The table lists the work function, surface energy and density of states near the Fermi level of 16 films with (100) faces that contain silver. All values were calculated with PBE in GPAW.

```
crystal	crystal structure	film	work function (eV)	surface energy (J/m²)	DOS within 0.2 eV of the Fermi level (states/eV per atom)
Y3Ag2(100)	P4/mbm	4.2 Å	3.27	1.0	1.4
ZrZnAgC2(100)	I-4m2	4.1 Å	3.40	0.9	0.6
TiAg(100)	P4/nmm	5.8 Å	3.62	1.6	1.1
ScAg2(100)	I4/mmm	8.9 Å	3.74	1.4	0.7
Li2Ag5(100)	C2/m	14.6 Å	3.91	0.7	0.3
Hf4InAg(100)	C2/m	11.6 Å	3.92	2.6	1.3
MgAgSb(100)	P4/nmm	11.1 Å	4.01	0.4	0.2
AlAg(100)	P2/m	8.6 Å	4.14	0.9	0.4
CuAgAu2Sn2(100)	Immm	6.0 Å	4.22	0.8	0.4
Ag3Sn(100)	Pmmn	7.3 Å	4.39	0.6	0.3
NiCuAgSn(100)	Pmn2_1	8.9 Å	4.41	0.8	0.5
Co2Cu4Ag(100)	C2/m	15.8 Å	4.51	1.7	0.8
Co3Ag(100)	I4/mmm	7.4 Å	4.54	1.6	1.1
Ni5Ag2(100)	C2/m	10.2 Å	4.71	1.6	1.3
TiAgPd2(100)	Pmmn	4.6 Å	4.76	1.2	0.6
AgAu5(100)	C2/m	21.5 Å	5.07	0.7	0.3
```

The surface energy and the density of states near the Fermi level tend to rise together. A higher surface energy usually comes with a higher density of states near the Fermi level. Compare Co2Cu4Ag(100) and Y3Ag2(100). The surface energy of Co2Cu4Ag(100) is higher: 1.7 J/m² against 1.0 J/m². But its density of states near the Fermi level is lower: 0.8 states/eV per atom against 1.4 states/eV per atom. The surface energy is highest for Hf4InAg(100), 2.6 J/m², and lowest for MgAgSb(100), 0.4 J/m².